For this entry we calculated the mean nearest-neighbour distance, elastic constant C11 and elastic constant C12 of 19 crystals of space group R3m, using PET-OMAD-S as implemented in UPET. Keep in mind that the mean atomic mass is fixed by the formula and is not an output of the calculations.

```
crystal      mean nearest-neighbour distance (Å)  mean atomic mass (u)  C11 (GPa)  C12 (GPa)
HgPbAsBr                                   2.657                 140.7         31         12
LiAlPBr                                    2.358                  36.2         34         46
MgGeAsP                                    2.418                  50.7         54         55
Mg2TeS                                     2.534                  52.1         65         34
AlGa3Bi4                                   2.739                 134.0         67         29
In5SbAs2P2                                 2.602                  90.8         90         37
Ga4In3As5N2                                2.295                  73.3         98         62
ZnInPTe                                    2.460                  84.7         99         38
GaTlAsP                                    2.439                  95.0        105         39
Al2GaIn2As5                                2.501                  72.8        106         40
AlGa4As5                                   2.453                  68.0        121         40
Si2Ge3Sn2C                                 2.275                  65.4        126         48
NbGaGeC                                    2.128                  61.8        128         81
CuGePS                                     2.214                  49.8        133         59
TaSiGeC                                    2.052                  73.4        163         97
AlSbPN                                     2.099                  48.4        182         99
Ga7P3N4                                    2.060                  45.5        188         74
SiSn2C5                                    1.762                  40.7        207        153
ScNbCS                                     2.315                  45.5        288         79
```

Where the elastic constant C12 is higher, the mean nearest-neighbour distance is usually smaller. For ScNbCS and CuGePS the rule breaks down. The elastic constant C12 is 79 GPa for ScNbCS and 59 GPa for CuGePS, while the mean nearest-neighbour distance is 2.315 Å for ScNbCS and 2.214 Å for CuGePS, so the mean nearest-neighbour distance of ScNbCS is larger. No crystal in the table has an elastic constant C12 above that of SiSn2C5 (153 GPa) or below that of HgPbAsBr (12 GPa). Split the table in two: the 3 crystals that contain silicon average 99 GPa in elastic constant C12, and the rest average 52 GPa.

Not every crystal listed here need exist outside the calculation. Calculations of this kind do not show whether they can all be made, and some exist only on paper.